Below are the mean nearest-neighbour distance and band gap of 10 crystals of space group Fd-3m. These were computed, not measured. We used LDA as run in CP2K 2026.2. We did not calculate the mean atomic mass. We read it off the chemical formula.

```
crystal   mean nearest-neighbour distance (Å)  mean atomic mass (u)  band gap (eV)
Si3N4                                  1.7950                    20          3.324
Ni3O4                                  1.8659                    34          0.000
Ge3N4                                  1.9031                    39          2.202
Sb2O3                                  2.0172                    58          2.881
La2Ti2O7                               2.0405                    44          2.888
Sn3N4                                  2.0978                    59          0.970
Ni3S4                                  2.1547                    43          0.000
CrS2                                   2.2999                    39          0.000
TiS2                                   2.3836                    37          0.000
Ti2Si                                  2.4536                    41          0.000
```

In Si3N4 3.324 eV, Ge3N4 2.202 eV, Sn3N4 0.970 eV, one element moved down its group. The band gap fell without a break. A larger band gap generally went with a smaller mean nearest-neighbour distance. This was a tendency, not a strict rule. La2Ti2O7 went against this. Its band gap was larger than that of Ni3O4 (2.888 eV against 0.000 eV). Yet its mean nearest-neighbour distance was larger: 2.0405 Å against 1.8659 Å. The 3 crystals that contain sulfur had a mean band gap of 0.000 eV. The others averaged 1.752 eV.